Calculated band gaps for crystals that contain cadmium

Values of band gaps for 10 crystals that contain cadmium. They were calculated in the unnamed plane-wave code with DD-r2SCANH. The crystal structures come from an earlier relaxation with r2SCAN. Mean atomic mass does not depend on the calculations. The formula fixes it.

| crystal | structure | mean atomic mass (u) | band gap (eV) |
|---|---|---|---|
| HfCdN2 | I4_1/amd | 79.7 | 1.69 |
| TiCdN2 | P3m1 | 47.1 | 1.50 |
| MgCd2Se3 | Cc | 81.0 | 2.75 |
| BeCd4Se5 | I-4 | 85.4 | 2.33 |
| ZnCd2Te3 | Imm2 | 112.2 | 1.95 |
| CdSiAsP | I2_12_12_1 | 61.6 | 1.94 |
| BeCd2Se3 | Cc | 78.5 | 2.67 |
| MgCd2Te3 | Imm2 | 105.3 | 2.52 |
| Cd2HgTe3 | Imm2 | 134.7 | 1.07 |
| Cd2SnO4 | Pbam | 58.2 | 2.82 |

Band gap ranges from 1.07 eV for Cd2HgTe3 to 2.82 eV for Cd2SnO4. Sorting by band gap does not put the mean atomic mass in any clear order. Crystals that contain selenium number 3. On average their band gap is 2.58 eV. For the remaining crystals it is 1.93 eV.